### Table of transverse speed of sound, mean nearest-neighbour distance and longitudinal speed of sound for crystals of space group R32

This table contains 11 crystals of space group R32 with their transverse speed of sound, mean nearest-neighbour distance and longitudinal speed of sound, calculated with MACE-MPA-0 in MACE.

| crystal | transverse speed of sound (km/s) | mean nearest-neighbour distance (Å) | longitudinal speed of sound (km/s) |
|---|---|---|---|
| CrBiO3 | 2.30 | 2.118 | 5.11 |
| Ba3Al3SiGe2 | 2.60 | 2.858 | 4.27 |
| ScAl2InO6 | 4.34 | 1.977 | 8.01 |
| AlInO3 | 3.86 | 1.987 | 7.20 |
| AlGaS3 | 3.09 | 2.406 | 6.22 |
| Ta2CuAgO6 | 2.91 | 2.053 | 5.69 |
| GaInO3 | 3.28 | 2.051 | 6.35 |
| LiAgBi2O6 | 2.08 | 2.108 | 4.23 |
| MgGeO3 | 4.39 | 1.953 | 7.75 |
| ZnSnO3 | 2.77 | 2.054 | 5.86 |
| Ta2NbN3 | 3.70 | 2.224 | 7.11 |

The largest value of mean nearest-neighbour distance belongs to Ba3Al3SiGe2 (2.858 Å), the smallest to MgGeO3 (1.953 Å). A larger mean nearest-neighbour distance mostly goes with a lower longitudinal speed of sound. The tendency does not hold for Ta2NbN3 compared with Ta2CuAgO6. Although Ta2NbN3 has the larger mean nearest-neighbour distance (2.224 Å, against 2.053 Å for Ta2CuAgO6), its longitudinal speed of sound of 7.11 km/s is higher than the 5.69 km/s of Ta2CuAgO6.